# Results for single layers that contain sulfur: mean nearest-neighbour distance and density of states near the Fermi level

You'll find 17 single layers that contain sulfur listed below together with their mean nearest-neighbour distance and density of states near the Fermi level, each calculated with PBEsol using VASP 6.6.1.

| crystal | mean nearest-neighbour distance (Å) | DOS within 0.2 eV of the Fermi level (states/eV per atom) |
|---|---|---|
| In2Te2S | 2.78 | 0.30 |
| Sn2TeSeS2 | 2.66 | 0.21 |
| CuBi2S4 | 2.62 | 0.55 |
| Ti2SnTeSe3S2 | 2.51 | 0.30 |
| ReTeS | 2.50 | 0.74 |
| MoSnSe3S | 2.49 | 0.31 |
| Nb2SnS6 | 2.49 | 0.22 |
| ZrWSeS3 | 2.46 | 0.51 |
| TaMo2TeSeS4 | 2.45 | 0.37 |
| ReWTeS3 | 2.43 | 0.52 |
| Ta2PtSe2S4 | 2.42 | 0.17 |
| Re2SeS3 | 2.40 | 0.25 |
| ReW2S6 | 2.40 | 0.50 |
| NbAsS4 | 2.39 | 0.15 |
| IrMoS4 | 2.39 | 0.37 |
| TiVS4 | 2.35 | 0.54 |
| VMoS4 | 2.34 | 0.53 |

The mean nearest-neighbour distance is largest for In2Te2S, at 2.78 Å, and smallest for VMoS4, at 2.34 Å. Comparing density of states near the Fermi level with mean nearest-neighbour distance across these crystals, I find no recognisable pattern. Although Ti2SnTeSe3S2 and ReTeS share nearly the same mean nearest-neighbour distance, 2.51 Å against 2.50 Å, the density of states near the Fermi level of Ti2SnTeSe3S2 is 0.30 states/eV per atom and that of ReTeS is 0.74 states/eV per atom, a clear difference.